**Crystals with the Heusler structure: elastic constant C12, volume per atom and elastic constant C11**

This page collects calculated elastic constant C12, volume per atom and elastic constant C11 for 10 crystals with the Heusler structure. The calculations were carried out in SevenNet at the SevenNet-0 level.

| crystal | C12 (GPa) | volume per atom (Å³) | C11 (GPa) |
|---|---|---|---|
| TiMnCo2 | 127 | 12.54 | 163 |
| CuAg2Sn | 89 | 17.95 | 63 |
| Li2CdSi | 43 | 15.87 | 36 |
| LiGa2Pt | 100 | 14.76 | 96 |
| CoNi2Rh | 217 | 11.84 | 181 |
| Co2ReSi | 336 | 11.74 | 279 |
| VFe2Sn | 143 | 13.37 | 174 |
| BeAgPt2 | 213 | 14.81 | 179 |
| Ni2AuSn | 161 | 14.94 | 155 |
| Al2CoPt | 169 | 13.03 | 130 |

In general, the elastic constant C12 is higher where the elastic constant C11 is higher. TiMnCo2 and Al2CoPt go against this. Although the elastic constant C11 of TiMnCo2 (163 GPa) is higher than that of Al2CoPt (130 GPa), a lower elastic constant C12 is obtained for TiMnCo2: 127 GPa against 169 GPa. Of all crystals in the table, Li2CdSi has the lowest elastic constant C12 (43 GPa) and Co2ReSi the highest (336 GPa).